Crystals of space group P3m1 that contain arsenic compared by densities of states near the Fermi level

For 7 crystals of space group P3m1 that contain arsenic, the densities of states near the Fermi level were computed with PBE, using SIESTA 5.4.2. The results are given in the table. The crystal structures had been relaxed with PBEsol before these calculations. Keep in mind that the mean atomic mass is taken from the formula and is not an outcome of the calculations.

| crystal | DOS within 0.2 eV of the Fermi level (states/eV per atom) | mean atomic mass (u) |
|---|---|---|
| AlB2AsP2 | 0.221 | 30.91 |
| In3AsPN | 0.117 | 77.39 |
| AlGaAsN | 0.141 | 46.41 |
| AlIn3AsN3 | 0.153 | 61.05 |
| Ti2NbAs2C | 0.652 | 58.42 |
| AlIn2Sb2As | 0.039 | 95.84 |
| Ga2InSb2As | 0.069 | 95.45 |

The density of states near the Fermi level ranges from 0.039 states/eV per atom for AlIn2Sb2As to 0.652 states/eV per atom for Ti2NbAs2C. Crystals with a higher mean atomic mass mostly have a lower density of states near the Fermi level, though this is a tendency and not a strict rule. AlIn3AsN3 and AlGaAsN go against this trend. AlIn3AsN3 has the higher mean atomic mass of the two (61.05 u against 46.41 u), yet its density of states near the Fermi level (0.153 states/eV per atom) is higher than that of AlGaAsN (0.141 states/eV per atom). The 4 crystals that contain indium have a mean density of states near the Fermi level of 0.095 states/eV per atom, compared with 0.338 states/eV per atom for the others.